Crystals of space group Im-3 and their calculated Debye temperature and lattice parameter a

Using the unnamed code at the PBEsol level, the Debye temperature and lattice parameter a were computed for 8 crystals of space group Im-3, and the table below reports them.

| crystal | elastic Debye temperature (K) | a (Å) |
|---|---|---|
| IrBi3 | 206.17 | 9.670 |
| PdSb3 | 216.73 | 9.425 |
| IrSb3 | 297.63 | 9.277 |
| RhSb3 | 304.51 | 9.248 |
| FeSb3 | 292.84 | 9.045 |
| CoSb3 | 332.90 | 8.986 |
| IrAs3 | 389.59 | 8.484 |
| IrP3 | 523.72 | 8.010 |

Across the table, crystals with a higher Debye temperature mostly have a smaller lattice parameter a, although the link is not strict. The comparison between IrSb3 and FeSb3 departs from this pattern, since IrSb3 has the higher Debye temperature, 297.63 K against 292.84 K, while its lattice parameter a is larger, 9.277 Å against 9.045 Å.